# The work function and net spin moment per atom of films with (101) faces

The table lists 14 films with (101) faces. For each one it gives the work function and net spin moment per atom. All values were calculated with PBE in SIESTA. These calculations start from structures that were already relaxed with PBEsol.

| crystal | crystal structure | film | work function (eV) | net moment per atom (μB) |
|---|---|---|---|---|
| FeNi(101) | P4/mmm | 6.1 Å | 4.72 | 1.72 |
| FePt(101) | P4/mmm | 4.4 Å | 4.69 | 1.81 |
| Co2B(101) | I4/mcm | 7.9 Å | 4.43 | 0.71 |
| LaMn2Si2(101) | I4/mmm | 11.1 Å | 4.38 | 0.88 |
| FeGe2(101) | I4/mcm | 9.4 Å | 4.24 | 0.49 |
| LaCo2P2(101) | I4/mmm | 3.5 Å | 4.16 | 0.18 |
| LaMn2Ge2(101) | I4/mmm | 7.5 Å | 4.15 | 1.00 |
| Ba3Mn6Sb2P4(101) | – | 11 Å, Sb at the surface | 4.07 | 0.74 |
| RbFe2As2(101) | I4/mmm | 3.6 Å | 3.94 | 0.87 |
| Ba3Mn6As2P4(101) | – | 11 Å, As at the surface | 3.80 | 0.78 |
| BaCr2As2(101) | I4/mmm | 11.5 Å | 3.73 | 1.07 |
| BaMn2P2(101) | – | 11 Å, P at the surface | 3.66 | 0.77 |
| KFe2As2(101) | I4/mmm | 7.1 Å | 3.65 | 0.66 |
| RbFe2Bi2(101) | I4/mmm | 10.5 Å | 2.59 | 0.99 |

The work function and the net spin moment per atom show no clear link in this table. At the top for net spin moment per atom stands FePt(101), with 1.81 μB. At the bottom stands LaCo2P2(101), with 0.18 μB. Split the table in two. The 4 crystals that contain phosphorus average 0.62 μB in net spin moment per atom, the rest 1.02 μB. By work function, LaCo2P2(101) and LaMn2Ge2(101) are almost twins, at 4.16 eV and 4.15 eV. By net spin moment per atom they are not. It is 0.18 μB for LaCo2P2(101) and 1.00 μB for LaMn2Ge2(101).